The minimum optical phonon frequency, maximum zone-centre phonon frequency without LO shift, mean nearest-neighbour distance and formation energy of crystals of three elements

Below are 10 crystals of three elements with their minimum optical phonon frequency, maximum zone-centre phonon frequency without LO shift, mean nearest-neighbour distance and formation energy. Every value comes from a MACE-MPA-0 calculation in MACE.

| crystal | min. optical phonon at Γ (cm⁻¹) | max. phonon at Γ, no LO shift (cm⁻¹) | mean nearest-neighbour distance (Å) | formation energy (eV/atom) |
|---|---|---|---|---|
| TaCo2Cu (P3m1) | 56.23 | 231.3 | 2.51 | 0.2406 |
| CaIn2Si2 (P4mm) | 73.12 | 244.8 | 2.80 | 0.1008 |
| Co3Cu3Sn2 (Pmm2) | 82.39 | 213.0 | 2.59 | 0.0708 |
| AlCuIr (Fmmm) | -140.10 | 365.8 | 2.49 | -0.1071 |
| LaPbB12 (P4/mmm) | 62.27 | 1191.0 | 1.89 | -0.2373 |
| CuBiO2 (P4mm) | 110.85 | 419.9 | 2.12 | -0.8790 |
| SrWS4 (I4_1/a) | 53.34 | 449.3 | 2.36 | -0.9843 |
| Si3SnO8 (R3m) | -210.07 | 1195.9 | 1.64 | -2.4983 |
| Sc2CuO4 (I4/mmm) | -134.49 | 664.9 | 2.02 | -2.6644 |
| LuAlO3 (R32) | 148.37 | 667.4 | 2.00 | -3.3689 |

The highest formation energy belongs to TaCo2Cu (0.2406 eV/atom), the lowest formation energy to LuAlO3 (-3.3689 eV/atom). The maximum zone-centre phonon frequency without LO shift and the formation energy tend to move in opposite directions: a higher maximum zone-centre phonon frequency without LO shift usually comes with a lower formation energy. Compare LaPbB12 with SrWS4: a higher maximum zone-centre phonon frequency without LO shift for LaPbB12 (1191.0 cm⁻¹ against 449.3 cm⁻¹) comes with a higher formation energy (-0.2373 eV/atom against -0.9843 eV/atom). The trend also fails for Si3SnO8 relative to LuAlO3. Although its maximum zone-centre phonon frequency without LO shift is higher (1195.9 cm⁻¹ versus 667.4 cm⁻¹), Si3SnO8 has a formation energy of -2.4983 eV/atom, which is higher than the -3.3689 eV/atom of LuAlO3. Negative entries in the table denote imaginary phonon frequencies. Where they occur, the structure is not stable in the form given.